**Calculated volume per atom and density for crystals that contain selenium**

The table below lists the volume per atom and density of 17 crystals that contain selenium, calculated with LDA in VASP 6.6.1. The mean atomic mass column does not come from the calculations but from the chemical formula.

```
crystal,structure,volume per atom (Å³),mean atomic mass (u),density (g/cm³)
Cd3HgTe3Se,R3m,31.76,125,6.533
Hg2GeSe4,Aem2,25.23,113,7.424
Zn2Hg2Te2SeS,Pmm2,26.53,112,7.027
La3YSe4,Pm-3m,25.80,103,6.609
InAg3Se2,Pmmm,24.13,99,6.839
In4TeSe2S,P3m1,28.50,97,5.658
AgSe,Cccm,24.00,93,6.463
Mg3BeHg3Se7,R3m,25.33,88,5.791
AsSe,P-3m1,21.39,77,5.973
ZrTiSe4,I-4m2,22.76,76,5.533
WMoSeS3,P3m1,17.68,76,7.121
GaCuSe2,I-42d,20.90,73,5.784
Sn5Se2S8,P3m1,22.39,67,4.983
GeSnSeS3,C2/m,21.36,61,4.749
Y2SeO2,I4/mmm,16.69,58,5.746
Mg3ZnSe4,P3m1,24.46,57,3.854
TeSeO6,P6/mmm,13.27,38,4.733
```

Hg2GeSe4 has the highest density in the table, 7.424 g/cm³, and Mg3ZnSe4 the lowest, 3.854 g/cm³. As a rule, a higher density goes with a higher mean atomic mass in this table, with some exceptions. This does not hold for WMoSeS3 and In4TeSe2S. Although WMoSeS3 has a higher density, 7.121 g/cm³ against 5.658 g/cm³, its mean atomic mass of 76 u is lower than the 97 u of In4TeSe2S. Although the atoms of In4TeSe2S are heavier than those of WMoSeS3, In4TeSe2S has the lower density. The reason is the volume per atom, which is 28.50 Å³ for In4TeSe2S and 17.68 Å³ for WMoSeS3. The density is almost the same for In4TeSe2S and Y2SeO2, 5.658 g/cm³ and 5.746 g/cm³, while the mean atomic mass differs clearly, 97 u against 58 u. If you separate the 4 crystals that contain mercury from the others, the mean density comes to 6.694 g/cm³ for them and 5.696 g/cm³ for the rest.